**Computed densities of states near the Fermi level for crystals that contain indium**

This entry records the densities of states near the Fermi level of 6 crystals that contain indium. The values came from revPBE calculations run in PySCF. Geometry: relaxed with PBEsol prior to the calculations recorded here. Unlike the other columns, the mean atomic mass followed directly from the formula.

```json
[
  {"crystal": "La2In (P6_3/mmc)", "mean atomic mass (u)": 131, "DOS within 0.2 eV of the Fermi level (states/eV per atom)": 1.47},
  {"crystal": "LaIn3 (Cu3Au type)", "mean atomic mass (u)": 121, "DOS within 0.2 eV of the Fermi level (states/eV per atom)": 0.51},
  {"crystal": "In2Ag (I4/mcm)", "mean atomic mass (u)": 113, "DOS within 0.2 eV of the Fermi level (states/eV per atom)": 0.39},
  {"crystal": "InCuAgSn (P3m1)", "mean atomic mass (u)": 101, "DOS within 0.2 eV of the Fermi level (states/eV per atom)": 0.38},
  {"crystal": "InCu2 (P6_3/mmc)", "mean atomic mass (u)": 81, "DOS within 0.2 eV of the Fermi level (states/eV per atom)": 0.18},
  {"crystal": "InCu5 (P-6m2)", "mean atomic mass (u)": 72, "DOS within 0.2 eV of the Fermi level (states/eV per atom)": 0.27}
]
```

The table showed a tendency for the mean atomic mass to be higher in crystals whose density of states near the Fermi level was higher. One case ran the other way: InCu5, with the higher density of states near the Fermi level (0.27 states/eV per atom against 0.18 states/eV per atom for InCu2), had a mean atomic mass of 72 u, lower than the 81 u of InCu2. Mean density of states near the Fermi level: 0.28 states/eV per atom for the 3 crystals that contain copper, 0.79 states/eV per atom for the others.